For 6 crystals of space group R-3m that contain selenium, the table gives lattice parameter c and Young's modulus. Everything in it was computed with vdW-DF-cx in SIESTA. The mean atomic mass doesn't come out of the calculations at all. It is fixed by the formula.

```
crystal    c (Å)  mean atomic mass (u)  Young's modulus (GPa)
MgCdSe2  19.3531                    74                  97.07
MgZnSe2  18.8205                    62                  93.55
Sn2SeS   20.5492                    87                  78.59
Pb2SeS   21.0288                   131                  76.97
Sb2Se3   28.3519                    96                  59.62
ScCuSe2  22.5131                    67                  30.51
```

Broadly, the crystals with a larger lattice parameter c are the ones with a lower Young's modulus, though there are exceptions. It doesn't hold for MgCdSe2 and MgZnSe2. With 19.3531 Å against 18.8205 Å, MgCdSe2 has the larger lattice parameter c of the two, yet its Young's modulus (97.07 GPa) is higher than that of MgZnSe2 (93.55 GPa). The highest Young's modulus here belongs to MgCdSe2, at 97.07 GPa. The lowest Young's modulus belongs to ScCuSe2, at 30.51 GPa.